The maximum zone-centre phonon frequency without LO shift and effective hole mass reported here for 16 crystals that contain sulfur are calculated values. They were obtained with VASP, using PBE.

```
crystal,structure,"max. phonon at Γ, no LO shift (cm⁻¹)",hole mass (mₑ)
LiAl5S8,F-43m,453.64,0.85
NbCu3S4,P-43m,420.91,0.83
KInS2,R-3m,270.82,0.72
Zr3PtS8,R-3m,320.89,0.67
Lu3CuTe2S3,P-62m,350.51,0.66
NaNbS2,P6_3/mmc,405.14,0.66
RbLuS2,R-3m,271.97,0.51
Mg4TeSe2S,P3m1,349.80,0.50
SrMgS2,R-3m,270.87,0.48
BeS,zinc blende,557.12,0.47
Zn2CdS3,P3m1,323.72,0.40
AgGaS2,I-42d,332.49,0.40
Ag4SeS,Amm2,295.28,0.40
Zn5Te2SeS2,Imm2,280.67,0.25
Sc2ZrS2N2,P-6m2,667.83,0.25
Zn2TeS,P3m1,280.57,0.22
```

The maximum zone-centre phonon frequency without LO shift is highest for Sc2ZrS2N2 (667.83 cm⁻¹) and lowest for KInS2 (270.82 cm⁻¹). No clear relation between the maximum zone-centre phonon frequency without LO shift and the effective hole mass is apparent in this table. The maximum zone-centre phonon frequency without LO shift of Zr3PtS8 is 320.89 cm⁻¹, close to the 323.72 cm⁻¹ of Zn2CdS3, whereas the effective hole mass is 0.67 mₑ for Zr3PtS8 and 0.40 mₑ for Zn2CdS3.